**Results of a calculation of change in volume per atom and distance to the site's neighbours for niobium-doped crystals that contain oxygen**

The following table gives calculated values of change in volume per atom and distance to the site's neighbours for 9 niobium-doped crystals that contain oxygen. The calculations were carried out in the chgnet package at the CHGNet 0.3.0 level.

```
crystal    crystal structure                                                               defect  change in volume (%)  mean distance to neighbours (Å)
LaVO4                 P2_1/c                                           Nb-doped, cell of 24 atoms                 1.868                           1.8856
LiTaO3                   R3c                                           Nb-doped, cell of 40 atoms                 0.213                           2.0264
Li2HfWO6                  R3                                           Nb-doped, cell of 40 atoms                -0.446                           2.0375
WMoO6                   P4mm  Nb-doped, −1.5% biaxial strain in the (001) plane, cell of 32 atoms                 1.764                           1.9276
HfGeO4                I4_1/a                                           Nb-doped, cell of 24 atoms                 2.376                           1.9130
TaNO                  P2_1/c                                           Nb-doped, cell of 24 atoms                 0.198                           2.1246
LuTaO4                  C2/c                                           Nb-doped, cell of 24 atoms                 0.277                           1.9260
Zr3HfO8                 Pmm2                                           Nb-doped, cell of 24 atoms                -0.423                           1.9824
BaSrTi2O6               Amm2                                           Nb-doped, cell of 40 atoms                 0.713                           2.0274
```

A general tendency emerges from the data, in that a smaller distance to the site's neighbours is usually found in crystals with a larger change in volume per atom. An exception to the trend appears when Nb-doped BaSrTi2O6 is compared with Nb-doped Zr3HfO8. The change in volume per atom of Nb-doped BaSrTi2O6, 0.713 %, is larger than that of Nb-doped Zr3HfO8, -0.423 %, and still its distance to the site's neighbours is larger, 2.0274 Å against 1.9824 Å. The distance to the site's neighbours of Nb-doped TaNO, 2.1246 Å, is the largest in the set, whereas that of Nb-doped LaVO4, 1.8856 Å, is the smallest.